**Results for crystals of three elements: effective electron mass and mean nearest-neighbour distance**

For 14 crystals of three elements, the effective electron mass and mean nearest-neighbour distance were calculated with PBEsol using GPAW. The results are tabulated below.

| crystal | electron mass (mₑ) | mean nearest-neighbour distance (Å) |
|---|---|---|
| K5Na3S4 (P-43m) | 0.33 | 3.032 |
| BaSnS2 (R-3m) | 0.27 | 3.002 |
| Li2CuBr3 (P-3m1) | 0.30 | 2.675 |
| Mg4Cl5F3 (P-43m) | 0.36 | 2.519 |
| Sr3PbF8 (Pm-3m) | 1.05 | 2.504 |
| Na3LiS4 (P-3m1) | 0.59 | 2.491 |
| LaTaO4 (P-4m2) | 0.82 | 2.162 |
| SrSnO3 (I4/mcm) | 0.29 | 2.158 |
| NaRhO2 (R-3m) | 0.85 | 2.147 |
| ZrGeO4 (R-3m) | 0.46 | 2.111 |
| ScInO3 (R-3) | 0.43 | 2.067 |
| ZrHfO4 (P2_1) | 1.33 | 2.065 |
| KCu3O2 (R-3m) | 1.42 | 1.950 |
| CaCS3 (R-3c) | 0.85 | 1.931 |

Of all entries, K5Na3S4 gave the largest mean nearest-neighbour distance (3.032 Å) and CaCS3 the smallest (1.931 Å). Where the mean nearest-neighbour distance was larger, the effective electron mass was usually smaller. Sr3PbF8 and ScInO3 went against this tendency. Sr3PbF8 had the larger mean nearest-neighbour distance (2.504 Å against 2.067 Å), yet its effective electron mass (1.05 mₑ) was larger than that of ScInO3 (0.43 mₑ). The comparison of Mg4Cl5F3 with SrSnO3 also went against the tendency: with the larger mean nearest-neighbour distance of the two (2.519 Å against 2.158 Å), Mg4Cl5F3 still had the larger effective electron mass (0.36 mₑ against 0.29 mₑ). The mean nearest-neighbour distance hardly differed between Sr3PbF8 (2.504 Å) and Na3LiS4 (2.491 Å), while the effective electron mass did: 1.05 mₑ against 0.59 mₑ.